The following values of density and shear modulus were calculated for 6 crystals that contain yttrium with rVV10, using the unnamed code.

```
crystal	structure	density (g/cm³)	shear modulus (GPa)
YInP2	P4/mmm	4.795	37.8
YI	P-3m1	5.029	10.7
Y2Ge2Te5	P-3m1	5.508	19.3
YCu	CsCl type	5.982	34.5
Y2InCu	P4/mmm	6.042	30.2
YIn	CsCl type	6.301	21.8
```

- Sorting by the density does not bring the shear modulus into any recognizable order.
- Of the crystals listed, YInP2 has the highest shear modulus (37.8 GPa) and YI the lowest shear modulus (10.7 GPa).
- The 3 crystals that contain indium have a mean shear modulus of 29.9 GPa, the others one of 21.5 GPa.